# The density and maximum zone-centre phonon frequency without LO shift of crystals that contain oxygen

Calculations with PET-OMat-S in UPET 0.3.1 have given us the density and maximum zone-centre phonon frequency without LO shift of 13 crystals that contain oxygen, which are set out in the table below. The mean atomic mass depends only on the formula, so it is not an outcome of the calculations.

| crystal | structure | density (g/cm³) | max. phonon at Γ, no LO shift (cm⁻¹) | mean atomic mass (u) |
|---|---|---|---|---|
| HfTi2WO8 | Cmm2 | 6.965 | 749.5 | 48.8 |
| MnCrC2O6 | R-3 | 3.550 | 1364.4 | 22.7 |
| Ba2ZrTiO6 | Fm-3m | 6.003 | 744.0 | 51.0 |
| MnO | rock salt | 5.121 | 252.5 | 35.5 |
| Na2Cu2MoO6 | C2/m | 4.345 | 707.4 | 33.2 |
| Ta2VO6 | Cmmm | 7.836 | 809.5 | 56.5 |
| VGe2SbO6 | Amm2 | 4.048 | 850.4 | 41.4 |
| Ba2ZrMnO6 | P4/mmm | 6.171 | 627.2 | 51.7 |
| CaPt4O8 | R-3m | 8.066 | 536.2 | 73.0 |
| Sr2MnTeO6 | I4/m | 5.582 | 664.2 | 45.4 |
| Cd3SnO4 | P3m1 | 6.198 | 445.0 | 65.0 |
| Ca2VBO6 | R3 | 3.304 | 1080.9 | 23.8 |
| AlSbSe2O2 | Cmmm | 5.345 | 748.8 | 56.4 |

- Looking across the table, the density and the mean atomic mass mostly move together, so that a higher density usually comes with a higher mean atomic mass.
- This tendency does not hold everywhere. HfTi2WO8 has a higher density than AlSbSe2O2 (6.965 g/cm³ against 5.345 g/cm³), yet its mean atomic mass of 48.8 u is lower than the 56.4 u of AlSbSe2O2.
- That AlSbSe2O2 is less dense than HfTi2WO8 even though its atoms are heavier follows from the volume per atom, 17.536 Å³ for AlSbSe2O2 against 11.643 Å³ for HfTi2WO8. With density given by mass over volume per atom, the larger volume of AlSbSe2O2 settles the comparison.
- The density ranges from 3.304 g/cm³ for Ca2VBO6 up to 8.066 g/cm³ for CaPt4O8.

It should be kept in mind that these calculations say nothing about whether every crystal listed can be synthesised, and some are known only from theory.